The table below lists c-axis product of resistivity and mean free path, maximum atomic spin moment, lattice parameter c and Fermi velocity for 6 crystals of the NiAs type, all calculated at the PBE level with VASP.

| crystal | c-axis product of resistivity and mean free path (×10⁻¹⁶ Ω m²) | max. spin moment of an atom (μB) | c (Å) | mean Fermi velocity (×10⁵ m/s) |
|---|---|---|---|---|
| MnPd | 7.362 | 3.83 | 8.548 | 4.8 |
| AlCo | 5.421 | 0.68 | 7.726 | 3.5 |
| CoCu | 8.631 | 1.59 | 8.509 | 3.2 |
| NiPd | 5.947 | 0.82 | 8.496 | 2.2 |
| FePd | 13.352 | 2.93 | 8.694 | 3.5 |
| CoIr | 4.908 | 1.53 | 8.390 | 3.1 |

For c-axis product of resistivity and mean free path, the range runs from 4.908 ×10⁻¹⁶ Ω m² for CoIr up to 13.352 ×10⁻¹⁶ Ω m² for FePd. With some exceptions, the crystals whose lattice parameter c is larger also show a larger c-axis product of resistivity and mean free path. For MnPd and CoCu, things go the other way: MnPd leads in lattice parameter c with 8.548 Å against 8.509 Å, but its c-axis product of resistivity and mean free path is smaller, at 7.362 ×10⁻¹⁶ Ω m² compared with 8.631 ×10⁻¹⁶ Ω m².